**Computed band gap, ionisation energy and electron affinity for a set of films that contain oxygen**

Listed in this table are 10 films that contain oxygen, together with their band gap, ionisation energy and electron affinity. All values were calculated with LAK using VASP. Structural relaxation preceded these calculations and was carried out with r2SCAN.

| crystal | crystal structure | film | band gap (eV) | ionisation energy (eV) | electron affinity (eV) |
|---|---|---|---|---|---|
| LiBO2(010) | P2_1/c | 8.7 Å | 5.886 | 6.78 | 0.90 |
| BaGeO3(001) | P2_12_12_1 | 19.3 Å | 4.035 | 5.48 | 1.45 |
| NaNO2(010) | Imm2 | 5.4 Å | 2.994 | 6.79 | 3.79 |
| Al4GeO8(001) | C2/m | 22.8 Å | 2.987 | 6.90 | 3.91 |
| Ta2O5(010) | Cmmm | 6.6 Å | 2.618 | 5.91 | 3.29 |
| MgGeO3(001) | Pnma | 7.4 Å | 2.566 | 7.05 | 4.49 |
| SnSiO4(010) | Cmmm | 16.1 Å | 2.342 | 7.43 | 5.09 |
| In2O3(0001) | R-3c | 7.3 Å | 2.242 | 6.79 | 4.55 |
| HfSnO4(100) | Cmmm | 10.2 Å | 1.748 | 7.55 | 5.80 |
| Hf2N2O(001) | C2/c | 9.6 Å | 0.755 | 2.82 | 2.06 |

The ionisation energy generally increases with the electron affinity. Where the electron affinity is larger, the ionisation energy is for the most part higher too. The tendency does not hold for Hf2N2O(001) and LiBO2(010). With an electron affinity of 2.06 eV, Hf2N2O(001) lies above LiBO2(010) at 0.90 eV, yet the ionisation energy of Hf2N2O(001) is lower, with 2.82 eV against 6.78 eV. The values of electron affinity lie between 0.90 eV, found for LiBO2(010), and 5.80 eV, found for HfSnO4(100).